This table holds calculated density of states near the Fermi level and work function for 12 films that contain tungsten. The method is PW91, the program VASP 6.6.1. Relaxation of the structures was done separately, with PBE.

| crystal | crystal structure | film | DOS within 0.2 eV of the Fermi level (states/eV per atom) | work function (eV) |
|---|---|---|---|---|
| RuWO4(100) | Cmmm | 3.4 Å | 1.028 | 6.02 |
| W3Mo2(010) | Fmmm | 6.7 Å | 0.999 | 4.85 |
| WMo(010) | Cmmm | 18.0 Å | 0.672 | 4.64 |
| WMoSi3Ge(010) | Amm2 | 6.9 Å | 0.670 | 4.34 |
| WMo2N3(101) | – | 8 Å, W at the surface | 0.625 | 5.04 |
| W3P2C(100) | – | 9 Å, C at the surface | 0.618 | 5.04 |
| Ta2ReW2Mo(010) | – | 14 Å, Re at the surface | 0.594 | 4.70 |
| W3P2N(100) | – | 9 Å, N at the surface | 0.585 | 4.77 |
| W3MoSi8(010) | Cmmm | 7.9 Å | 0.548 | 4.52 |
| TaWO4(010) | Cmmm | 14.2 Å | 0.511 | 5.07 |
| GaW4S8(001) | F-43m | 4.9 Å | 0.406 | 4.42 |
| WP2(010) | Cmc2_1 | 11.2 Å | 0.372 | 4.94 |

Here the work function says little about the density of states near the Fermi level.